Calculated mean nearest-neighbour distance and density for crystals of three elements

Using UPET 0.3.1 at the PET-OMat-S+D3(BJ) level, we computed the mean nearest-neighbour distance and density of 16 crystals of three elements. The table collects these results. The mean atomic mass in the table is not a result of the calculations. It follows from the formula alone.

```json
[
  {"crystal": "AlB5N6 (P-62m)", "mean atomic mass (u)": 13.76, "mean nearest-neighbour distance (Å)": 1.4868, "density (g/cm³)": 2.43},
  {"crystal": "LiIO3 (P6_3)", "mean atomic mass (u)": 36.37, "mean nearest-neighbour distance (Å)": 1.8845, "density (g/cm³)": 4.67},
  {"crystal": "TiGeO4 (Cmmm)", "mean atomic mass (u)": 30.75, "mean nearest-neighbour distance (Å)": 1.9216, "density (g/cm³)": 5.07},
  {"crystal": "Si5GeC4 (I-4)", "mean atomic mass (u)": 26.11, "mean nearest-neighbour distance (Å)": 1.9440, "density (g/cm³)": 3.63},
  {"crystal": "Ge3Sn3N8 (Imm2)", "mean atomic mass (u)": 49.01, "mean nearest-neighbour distance (Å)": 2.0016, "density (g/cm³)": 6.95},
  {"crystal": "ZrSn3O8 (Cm)", "mean atomic mass (u)": 47.95, "mean nearest-neighbour distance (Å)": 2.0065, "density (g/cm³)": 5.48},
  {"crystal": "AgNbO3 (R3c)", "mean atomic mass (u)": 49.75, "mean nearest-neighbour distance (Å)": 2.0139, "density (g/cm³)": 6.62},
  {"crystal": "GaCuS2 (I-42d)", "mean atomic mass (u)": 49.35, "mean nearest-neighbour distance (Å)": 2.2827, "density (g/cm³)": 4.45},
  {"crystal": "GdYO3 (P3m1)", "mean atomic mass (u)": 58.83, "mean nearest-neighbour distance (Å)": 2.2890, "density (g/cm³)": 7.09},
  {"crystal": "MgGeP2 (Pna2_1)", "mean atomic mass (u)": 39.72, "mean nearest-neighbour distance (Å)": 2.3661, "density (g/cm³)": 3.02},
  {"crystal": "GaAuBr4 (C2/m)", "mean atomic mass (u)": 97.72, "mean nearest-neighbour distance (Å)": 2.3837, "density (g/cm³)": 5.64},
  {"crystal": "MgHgCl4 (P-4m2)", "mean atomic mass (u)": 61.12, "mean nearest-neighbour distance (Å)": 2.4481, "density (g/cm³)": 3.75},
  {"crystal": "Mo2Se3S (P-3m1)", "mean atomic mass (u)": 76.81, "mean nearest-neighbour distance (Å)": 2.4843, "density (g/cm³)": 6.67},
  {"crystal": "GaIn3As4 (P-43m)", "mean atomic mass (u)": 89.23, "mean nearest-neighbour distance (Å)": 2.5500, "density (g/cm³)": 5.46},
  {"crystal": "Al3InSb4 (I-42m)", "mean atomic mass (u)": 85.35, "mean nearest-neighbour distance (Å)": 2.6834, "density (g/cm³)": 4.65},
  {"crystal": "K3BrCl2 (Immm)", "mean atomic mass (u)": 44.68, "mean nearest-neighbour distance (Å)": 3.1412, "density (g/cm³)": 2.30}
]
```

Crystals with a higher mean atomic mass mostly have a larger mean nearest-neighbour distance as well, although this is a tendency rather than a strict rule. GdYO3 and K3BrCl2 go against this. The mean atomic mass is higher for GdYO3 (58.83 u) than for K3BrCl2 (44.68 u), whereas the mean nearest-neighbour distance of GdYO3, 2.2890 Å, is smaller than that of K3BrCl2, 3.1412 Å.